For 15 crystals of two elements, the phonon-limited resistivity at 300 K, electron mean free path at 300 K and mean nearest-neighbour distance were calculated with PBEsol, using the unnamed code, and are collected in the following table.

```
crystal,structure,resistivity from phonons at 300 K (μΩ cm),electron mean free path at 300 K (nm),mean nearest-neighbour distance (Å)
Zr3O,P6_322,108.2,2.30,2.250
TiN,P6_3/mmc,17.4,5.43,2.008
Hf2N,Pnnm,28.0,5.87,2.221
TiN,NiAs type,18.5,6.06,2.130
PtRh3,Cu3Au type,5.3,6.79,2.697
PdPt,R-3m,8.4,6.92,2.747
TaAu,P4/mmm,12.6,7.03,2.868
Zr2N,Pnnm,23.1,7.05,2.249
Ti2Si,P-62m,27.8,8.38,2.562
PdSn2,fluorite,11.5,10.72,2.790
CuSn2,fluorite,7.1,11.93,2.767
InPd5,P-62m,10.5,14.67,2.763
TaIr3,P6_3/mmc,8.9,17.33,2.725
InAg5,P-62m,4.5,24.97,2.895
AgAu,Pmma,2.8,36.59,2.831
```

The mean nearest-neighbour distance is largest for InAg5 (2.895 Å) and smallest for TiN (P6_3/mmc) (2.008 Å). A tendency can be seen for the mean nearest-neighbour distance to be larger where the electron mean free path at 300 K is longer. This does not hold for TaIr3 and TaAu. The electron mean free path at 300 K of TaIr3 is longer (17.33 nm against 7.03 nm), but its mean nearest-neighbour distance is smaller, at 2.725 Å against 2.868 Å. Another case of this kind is given by TiN (NiAs type) and Zr3O. The electron mean free path at 300 K of TiN (NiAs type) is longer, at 6.06 nm against 2.30 nm, but the mean nearest-neighbour distance of TiN (NiAs type) is smaller, with 2.130 Å compared with 2.250 Å for Zr3O. Although their electron mean free paths at 300 K are nearly the same, 7.03 nm for TaAu and 7.05 nm for Zr2N, the two differ clearly in mean nearest-neighbour distance: 2.868 Å for TaAu, 2.249 Å for Zr2N.